The table lists the volume per atom, static permittivity, minimum direct gap and minimum optical phonon frequency of 17 crystals of space group I-4, calculated with PBE in Quantum ESPRESSO 7.5.

```
crystal    volume per atom (Å³)  static relative permittivity  minimum direct gap (eV)  min. optical phonon at Γ (cm⁻¹)
LiGeBO4                  10.345                          6.78                      4.9                           230.38
SiGe5N8                  11.301                         11.59                      2.0                           153.98
AlNO4                    11.350                          5.24                      6.2                           175.96
BeSO4                    12.311                          4.49                      7.0                           165.14
Mg2SiSnN4                12.487                          9.69                      2.4                           224.34
ScAl2InN4                12.757                         11.12                      2.7                           184.46
SnCO4                    13.066                          7.64                      3.2                           149.89
SiGeO4                   15.840                          4.61                      4.7                           143.25
AlPO4                    16.017                          3.85                      5.7                           116.72
AlAsO4                   17.020                          4.38                      4.2                           133.90
SnSiO4                   18.359                          5.06                      3.4                           116.77
BeCdSi2P4                19.159                         12.27                      1.4                           102.98
SiGeS4                   24.355                          8.18                      2.5                            99.35
ZnGa2Se4                 24.997                         11.13                      1.4                            77.20
InPS4                    26.090                          9.07                      2.4                            75.90
Ga2CdSe4                 26.870                         11.11                      1.3                            62.44
Sc2CdS4                  27.452                          9.05                      2.6                            68.43
```

LiGeBO4 marks the upper end of the minimum optical phonon frequency range with 230.38 cm⁻¹, and Ga2CdSe4 the lower end with 62.44 cm⁻¹. Across the table, the minimum optical phonon frequency largely falls as the volume per atom rises. The trend does not hold for Mg2SiSnN4 compared with SiGe5N8. With a volume per atom of 12.487 Å³ against 11.301 Å³, Mg2SiSnN4 still has the higher minimum optical phonon frequency, 224.34 cm⁻¹ against 153.98 cm⁻¹. In the series AlNO4 175.96 cm⁻¹, AlPO4 116.72 cm⁻¹, AlAsO4 133.90 cm⁻¹, one element moves down its group, but the minimum optical phonon frequency does not change in one direction throughout. Of the entries, 3 contain cadmium. Their mean minimum optical phonon frequency is 77.95 cm⁻¹, compared with 146.23 cm⁻¹ for the remainder.

Calculations of this kind say nothing about synthesisability. Some of the crystals listed are known only on paper.